Results table: maximum atomic spin moment, maximum shift of a host atom and maximum gap near the Fermi level of point defects in crystals that contain iodine

For 8 point defects in crystals that contain iodine, the maximum atomic spin moment, maximum shift of a host atom and maximum gap near the Fermi level were calculated in VASP 6.6.1 at the PBE+D3(BJ) level and are listed below.

```
crystal,crystal structure,defect,max. spin moment of an atom (μB),max. shift of a host atom (Å),max. gap near the Fermi level (eV)
SbSeI,Pnma,"Se-on-I antisite, cell of 24 atoms",0.27,0.18,1.041
SnPb2I4Br2,P3m1,"Pb vacancy (next to 3 Br and 3 I), cell of 35 atoms",0.20,0.27,1.963
LaIO,P4/nmm,"La vacancy, cell of 23 atoms",0.10,0.28,3.754
LiAuI4,P2_1/c,"I vacancy (2-fold site), cell of 23 atoms",0.23,0.32,1.705
ZnI2O6,P3,"I vacancy (site 2 of 2), cell of 26 atoms",0.09,0.78,1.572
MgHgI4,P2_1/m,"I-on-Hg antisite, cell of 24 atoms",0.22,0.92,1.260
PI3,R-3,"F interstitial, cell of 33 atoms",0.15,1.06,1.391
ZrZnI6,R3,"I interstitial, cell of 33 atoms",0.27,1.29,0.433
```

Maximum gap near the Fermi level and maximum atomic spin moment tend to move in opposite directions here, with some exceptions. One exception: the Pb vacancy in SnPb2I4Br2 has the larger maximum gap near the Fermi level (1.963 eV against 1.572 eV for the I vacancy in ZnI2O6), yet its maximum atomic spin moment (0.20 μB) is larger than that of the I vacancy in ZnI2O6 (0.09 μB). Of all entries, the La vacancy in LaIO has the largest maximum gap near the Fermi level at 3.754 eV, while the I interstitial in ZrZnI6 has the smallest at 0.433 eV.